Here we compare 14 crystals of four elements. For each one the table gives the effective hole mass, mean nearest-neighbour distance and effective electron mass. The values come from PBEsol calculations in Quantum ESPRESSO.

| crystal | structure | hole mass (mₑ) | mean nearest-neighbour distance (Å) | electron mass (mₑ) |
|---|---|---|---|---|
| GePbTeSe | R3m | 0.11 | 2.913 | 0.137 |
| CaPb3Se2S2 | R-3m | 0.17 | 2.949 | 0.168 |
| CaLiGaP2 | I-4m2 | 0.38 | 2.572 | 0.272 |
| Mg2Zn3CdS6 | P31m | 0.51 | 2.357 | 0.188 |
| K2HgCl2F2 | I4/mmm | 0.54 | 2.391 | 0.681 |
| VCu3SeS3 | R3m | 0.63 | 2.239 | 1.597 |
| GaBiSO6 | P312 | 0.64 | 1.790 | 0.713 |
| BaMgSO | R3m | 0.71 | 2.546 | 0.306 |
| Al3Ga2B3N8 | Pm | 0.77 | 1.702 | 0.437 |
| ScAl2GaO6 | P-3m1 | 0.88 | 1.903 | 0.429 |
| Ca3HfTiO7 | I4mm | 1.33 | 2.060 | 0.649 |
| V2GaBiO8 | P-1 | 1.57 | 1.810 | 2.034 |
| ZrHfTi2O8 | Pmm2 | 1.76 | 1.979 | 0.716 |
| YScNb2O8 | P2 | 2.36 | 1.950 | 2.131 |

The mean nearest-neighbour distance of CaPb3Se2S2 is 2.949 Å. This is the largest value here. The smallest value belongs to Al3Ga2B3N8, at 1.702 Å. Crystals with a larger effective hole mass mostly have a smaller mean nearest-neighbour distance. An exception is Ca3HfTiO7 against GaBiSO6. Its effective hole mass is larger (1.33 mₑ against 0.64 mₑ), yet its mean nearest-neighbour distance is larger (2.060 Å against 1.790 Å).